### Maximum zone-centre phonon frequency without LO shift, Poisson's ratio, shear modulus and Debye temperature of crystals of space group R-3m

The maximum zone-centre phonon frequency without LO shift, Poisson's ratio, shear modulus and Debye temperature of 7 crystals of space group R-3m are listed in the table below. All values were calculated at the PET-OMAD-S level with UPET.

<table>
<tr><th>crystal</th><th>max. phonon at Γ, no LO shift (cm⁻¹)</th><th>Poisson's ratio</th><th>shear modulus (GPa)</th><th>elastic Debye temperature (K)</th></tr>
<tr><td>LiYTe2</td><td>227.56</td><td>0.202</td><td>22.1</td><td>222.70</td></tr>
<tr><td>RbKH2</td><td>655.64</td><td>0.204</td><td>8.6</td><td>226.56</td></tr>
<tr><td>Zr3Ta2C5</td><td>669.90</td><td>0.232</td><td>161.8</td><td>589.85</td></tr>
<tr><td>NaGaSe2</td><td>235.84</td><td>0.275</td><td>24.3</td><td>266.99</td></tr>
<tr><td>LiRhO2</td><td>504.77</td><td>0.325</td><td>48.1</td><td>437.52</td></tr>
<tr><td>TiW4</td><td>276.74</td><td>0.335</td><td>92.8</td><td>315.48</td></tr>
<tr><td>In2TeC</td><td>275.29</td><td>0.337</td><td>29.4</td><td>240.89</td></tr>
</table>

A tendency for the shear modulus to be higher in crystals whose Debye temperature is higher can be seen in the table. An exception is found for RbKH2 and LiYTe2. The Debye temperature of RbKH2 is higher (226.56 K against 222.70 K), yet its shear modulus is lower (8.6 GPa against 22.1 GPa).